**Crystals of space group P-43m: band gap and volume per atom**

This page collects 13 crystals of space group P-43m together with their band gap and volume per atom, which we calculated with PBEsol using VASP.

| crystal | band gap (eV) | volume per atom (Å³) |
|---|---|---|
| K7LiS4 | 2.31 | 31.003 |
| Mg3BeTe4 | 2.37 | 30.269 |
| CsHfCu3Se4 | 0.81 | 28.132 |
| Zn4Te3S | 1.02 | 25.589 |
| YSc3Pt4Sb4 | 0.65 | 21.533 |
| YScGaAu | 0.00 | 20.485 |
| Ga4As3N | 0.00 | 19.365 |
| FeCu3S4 | 0.00 | 18.164 |
| Li4Al4SiGe3 | 0.00 | 17.459 |
| LaSc3N4 | 2.07 | 15.796 |
| Zn4OsN4 | 0.00 | 12.575 |
| Ti3AlN4 | 0.00 | 11.530 |
| Ti4H7F | 0.00 | 7.567 |

The largest volume per atom in the table belongs to K7LiS4 (31.003 Å³), and the smallest to Ti4H7F (7.567 Å³). On the whole, the volume per atom follows the band gap: where the band gap is larger, the volume per atom tends to be larger too. One exception to this is LaSc3N4, which has a larger band gap than YScGaAu (2.07 eV against 0.00 eV), yet its volume per atom of 15.796 Å³ is smaller than the 20.485 Å³ of YScGaAu. If we separate out the 4 crystals that contain nitrogen, their mean volume per atom is 14.816 Å³, against 22.245 Å³ for the remainder of the table.